# Crystals that contain cobalt: formation energy, density and mean nearest-neighbour distance

PBE calculations in VASP supply the formation energy, density and mean nearest-neighbour distance for the 12 crystals that contain cobalt of this table. Unlike the other columns, the mean atomic mass follows directly from the formula.

<table>
<tr><th>crystal</th><th>structure</th><th>formation energy (eV/atom)</th><th>density (g/cm³)</th><th>mean atomic mass (u)</th><th>mean nearest-neighbour distance (Å)</th></tr>
<tr><td>FeCoC2</td><td>Pmc2_1</td><td>0.52</td><td>7.072</td><td>35</td><td>1.73</td></tr>
<tr><td>CoCu2SnS4</td><td>C2</td><td>-0.32</td><td>4.557</td><td>54</td><td>2.30</td></tr>
<tr><td>Fe6Co5Ni</td><td>Cmmm</td><td>-0.04</td><td>8.293</td><td>57</td><td>2.46</td></tr>
<tr><td>La2CoNiS6</td><td>R-3</td><td>-1.14</td><td>5.201</td><td>59</td><td>2.44</td></tr>
<tr><td>CoCu3</td><td>P4/mmm</td><td>0.17</td><td>8.768</td><td>62</td><td>2.50</td></tr>
<tr><td>CoNi2Ge6</td><td>Immm</td><td>-0.17</td><td>7.232</td><td>68</td><td>2.47</td></tr>
<tr><td>CoNi2Mo</td><td>F-43m</td><td>0.08</td><td>9.421</td><td>68</td><td>2.50</td></tr>
<tr><td>CoGe3</td><td>P4_2/mnm</td><td>0.10</td><td>6.617</td><td>69</td><td>2.33</td></tr>
<tr><td>TiCoSb</td><td>half-Heusler</td><td>-0.66</td><td>7.431</td><td>76</td><td>2.55</td></tr>
<tr><td>Co2RhRu</td><td>C2/m</td><td>0.14</td><td>10.666</td><td>80</td><td>2.57</td></tr>
<tr><td>Co2AgRu</td><td>P3m1</td><td>0.30</td><td>10.104</td><td>82</td><td>2.51</td></tr>
<tr><td>FeCoNi2PdPt3</td><td>Pmm2</td><td>-0.10</td><td>14.149</td><td>115</td><td>2.62</td></tr>
</table>

A larger mean nearest-neighbour distance mostly goes with a higher density. Compared with CoNi2Mo, TiCoSb has the larger mean nearest-neighbour distance (2.55 Å against 2.50 Å) and still the lower density (7.431 g/cm³ against 9.421 g/cm³).